# Calculated density and volume per atom for crystals with the cubic perovskite structure

I ran r2SCAN+rVV10 calculations in the unnamed code for 7 crystals with the cubic perovskite structure, and the table gives the resulting density and volume per atom. The mean atomic mass was not a result of the calculations but followed from the formula.

| crystal | density (g/cm³) | mean atomic mass (u) | volume per atom (Å³) |
|---|---|---|---|
| BaTiO3 | 6.1 | 46.6 | 12.64 |
| AgHgF3 | 7.0 | 73.1 | 17.43 |
| MgSiS3 | 2.7 | 29.7 | 18.54 |
| LaAlS3 | 4.3 | 52.4 | 20.09 |
| CaCuI3 | 5.0 | 96.9 | 32.35 |
| NaHgBr3 | 4.6 | 92.7 | 33.17 |
| NaHgI3 | 4.9 | 120.9 | 41.33 |

There was a general tendency for a larger volume per atom to go with a higher mean atomic mass. One exception was MgSiS3: its volume per atom was larger than that of BaTiO3 (18.54 Å³ against 12.64 Å³), yet its mean atomic mass was lower (29.7 u against 46.6 u). Taking only the 3 crystals that contain mercury, I got a mean volume per atom of 30.64 Å³. The others gave a mean of 20.91 Å³.